The table below lists the effective hole mass, volume per atom and effective electron mass of 12 crystals that contain indium, all calculated with PBE in the unnamed code.

| crystal | structure | hole mass (mₑ) | volume per atom (Å³) | electron mass (mₑ) |
|---|---|---|---|---|
| Al2GaIn2P5 | R3m | 0.239 | 23.011 | 0.1 |
| AlGa2In3N6 | Cm | 0.242 | 13.588 | 0.1 |
| Al2Ga2InP5 | Imm2 | 0.255 | 21.906 | 0.2 |
| Al5InSbAs3P2 | P1 | 0.270 | 24.439 | 0.1 |
| Al7InAs2P6 | C2 | 0.308 | 22.111 | 0.4 |
| ScAlIn4N6 | Cm | 0.415 | 14.777 | 0.1 |
| YSc2InN4 | R3m | 0.422 | 12.671 | 0.4 |
| Y2Sc3Al2InN8 | Pmm2 | 0.436 | 11.880 | 0.3 |
| AlIn2N3 | C2/m | 0.465 | 11.688 | 0.1 |
| LiIn2CuS4 | I-4 | 0.469 | 22.514 | 0.2 |
| Y2Sc3InN6 | C2/m | 0.498 | 12.846 | 0.3 |
| AlGa2InSe6 | Cm | 0.807 | 26.654 | 0.2 |

Knowing the effective electron mass of a crystal in this table does not allow a reliable guess at its volume per atom.

It is common for PBE to give slightly larger volumes than measured, and therefore slightly lower densities. Whether all of these crystals can be prepared is not something calculations of this kind can show. Some of them have so far been described only in theory.